Point defects in crystals that contain carbon: outward shift of the neighbours, defect formation energy and maximum shift of a host atom

The table below has 8 point defects in crystals that contain carbon in it. The columns are outward shift of the neighbours, defect formation energy and maximum shift of a host atom. None of it is measured. It all comes from PET-OMat-S runs in UPET.

```
crystal     crystal structure                                               defect  mean outward shift of neighbours (Å)  defect formation energy (eV)  max. shift of a host atom (Å)
TiNbC2                 P4/mmm                         Ti vacancy, cell of 31 atoms                                   0.1                         5.952                           0.07
Ti2Ta3NbC6                 Pm           Ta vacancy (site 1 of 3), cell of 23 atoms                                   0.0                         5.093                           0.06
ZrTa2C3                 P-3m1  C vacancy (next to 3 Ta and 3 Zr), cell of 23 atoms                                   0.1                         0.857                           0.08
HfTi5W2C8                C2/m           Ti vacancy (site 1 of 3), cell of 31 atoms                                   0.1                         6.436                           0.10
Ti3SiC2              P6_3/mmc                          C vacancy, cell of 47 atoms                                   0.1                         2.399                           0.06
Si4GeC3                 P-4m2     C-on-Si antisite (next to 2 C), cell of 32 atoms                                  -0.2                         1.981                           0.34
HfTiCO                    R3m                         Hf vacancy, cell of 27 atoms                                   0.1                         2.710                           0.16
TiTa2C3                I4/mmm                         Ta vacancy, cell of 29 atoms                                   0.0                         4.856                           0.09
```

What about the maximum shift of a host atom and the defect formation energy? In this table I don't see a clear link between them. A note on the defects. They are neutral. The energies refer to exchange of atoms with the pure elements.